Density and mean nearest-neighbour distance for a set of crystals of space group Ama2

We consider here 7 crystals of space group Ama2, whose density and mean nearest-neighbour distance were computed with PET-OMat-S in UPET 0.3.1 and are listed in the table that follows. It should be borne in mind that the mean atomic mass follows from the formula rather than from the calculations.

| crystal | mean atomic mass (u) | density (g/cm³) | mean nearest-neighbour distance (Å) |
|---|---|---|---|
| NbV2In | 77.40 | 7.677 | 2.6269 |
| WMo | 139.90 | 14.312 | 2.6024 |
| NbV2Al | 55.44 | 6.053 | 2.5120 |
| NbV2Ga | 66.13 | 7.285 | 2.5112 |
| GaAgSe2 | 83.88 | 5.321 | 2.4835 |
| Al2Ga2SbAs2P | 62.00 | 4.217 | 2.4747 |
| GaCuSiSe4 | 68.18 | 4.691 | 2.3377 |

No crystal in the table exceeds WMo in density (14.312 g/cm³), and none falls below Al2Ga2SbAs2P (4.217 g/cm³). A larger mean nearest-neighbour distance tends to accompany a higher density in this table.

Compare NbV2In with WMo. With 2.6269 Å against 2.6024 Å, NbV2In has a larger mean nearest-neighbour distance, yet its density of 7.677 g/cm³ is lower than the 14.312 g/cm³ of WMo. A mean density of 5.378 g/cm³ is found for the 4 crystals that contain gallium, and one of 9.347 g/cm³ for the remaining crystals. In the series NbV2Al 6.053 g/cm³, NbV2Ga 7.285 g/cm³, NbV2In 7.677 g/cm³, only one element changes, moving down a group of the periodic table, and the density rises at each step.